### Density and volume per atom of crystals that contain silicon

The table lists density and volume per atom for 13 crystals that contain silicon, calculated with PW91 in SIESTA 5.4.2. Mean atomic masses come from the chemical formulas, not from the calculations.

```
crystal	mean atomic mass (u)	density (g/cm³)	volume per atom (Å³)
TaWSiGe (Pmm2)	116.38	11.86	16.3
PdSi (P2_13)	67.25	7.57	14.7
Cs2SiSnO4 (P-3m1)	59.58	5.75	17.2
NiSi (Pmmn)	43.39	6.15	11.7
SrSi2Pb2 (P-3m1)	111.64	6.25	29.7
Hf2SiGe (Pmmm)	114.42	10.22	18.6
Si3Sn (P3m1)	50.74	3.46	24.4
TiNbSi4 (F222)	42.19	4.80	14.6
SiSn (P-3m1)	73.40	4.34	28.1
Ti3Pt3Si2Ge (P-6)	95.29	10.22	15.5
GaNi6Si2 (P-62m)	53.12	7.72	11.4
TiVSi4 (F222)	35.19	4.30	13.6
SiC (P3m1)	20.05	3.13	10.6
```

- No crystal in the table exceeds SrSi2Pb2 in volume per atom (29.7 Å³), and none falls below SiC (10.6 Å³).
- On the whole, the mean atomic mass is higher for crystals whose volume per atom is larger.
- Not every pair fits. Although the volume per atom of Si3Sn is larger than that of Ti3Pt3Si2Ge (24.4 Å³, 15.5 Å³), its mean atomic mass, 50.74 u, is lower than the 95.29 u of Ti3Pt3Si2Ge.
- SiSn is another exception: its volume per atom is larger than that of TaWSiGe (28.1 Å³ against 16.3 Å³), yet its mean atomic mass, 73.40 u, is lower than the 116.38 u of TaWSiGe.
- If the table is split, the 3 crystals that contain tin come to a mean volume per atom of 23.2 Å³, the rest to 15.7 Å³.